Calculations with rev-vdW-DF2 in CP2K 2026.2 give the densities of states near the Fermi level of the 7 crystals of space group Immm shown in the table. These calculations start from structures relaxed with PBEsol. The mean atomic mass is not a result of the calculations. It follows directly from the chemical formula.

```
crystal   DOS within 0.2 eV of the Fermi level (states/eV per atom)  mean atomic mass (u)
Li8S                                                          0.341                  9.73
YSc2B2N5                                                      0.170                 27.05
TaNb2C3                                                       0.325                 67.13
Hf2TiN3                                                       0.376                 74.48
Zr2Hf3N5                                                      0.285                 78.80
Ag8S                                                          0.176                 99.45
Au8S                                                          0.336                178.65
```

The mean atomic mass and the density of states near the Fermi level show no clear relation in this table. At one end of the density of states near the Fermi level range stands Hf2TiN3 with 0.376 states/eV per atom. At the other end stands YSc2B2N5 with 0.170 states/eV per atom.